Using HSE06 in the unnamed plane-wave code, we calculated the maximum atomic spin moment, degree of spin polarisation near the Fermi level and density of states near the Fermi level of 16 crystals of two elements, and the results are listed below. Before these calculations, the crystal structures were relaxed with PBEsol.

```
crystal   structure  max. spin moment of an atom (μB)  degree of spin polarisation (%)  DOS within 0.2 eV of the Fermi level (states/eV per atom)
AlNi3    Cu3Au type                             0.513                               18                                                       0.21
InNi3      P6_3/mmc                             0.621                               31                                                       0.37
CoCu8        I4/mmm                             1.958                                7                                                       0.25
Co3Rh    Cu3Au type                             2.170                               61                                                       0.47
CrB2         P6/mmm                             2.244                               28                                                       0.17
Fe3Sn      P6_3/mmc                             2.957                               17                                                       0.28
Fe2Si         P-3m1                             2.980                               24                                                       0.33
FeBi2        I4/mcm                             3.074                               17                                                       0.42
CrPt         P4/mmm                             3.168                               32                                                       0.59
FeCo8        I4/mmm                             3.266                               29                                                       0.27
Mn3Si      P6_3/mmc                             3.281                                5                                                       0.29
Mn3Ge      P6_3/mmc                             3.388                                6                                                       0.38
Mn3Ga      P6_3/mmc                             3.399                               45                                                       0.38
Mn3Sn      P6_3/mmc                             3.581                               29                                                       0.41
Mn4N          Pm-3m                             3.905                                7                                                       0.53
MnNi      CsCl type                             3.990                              100                                                       0.12
```

No clear pattern connects maximum atomic spin moment with density of states near the Fermi level across the table. The highest density of states near the Fermi level in the table belongs to CrPt (0.59 states/eV per atom). The lowest density of states near the Fermi level belongs to MnNi (0.12 states/eV per atom). Moving one element down its group gives the series Mn3Si 0.29 states/eV per atom, Mn3Ge 0.38 states/eV per atom, Mn3Sn 0.41 states/eV per atom. The density of states near the Fermi level increases at each step.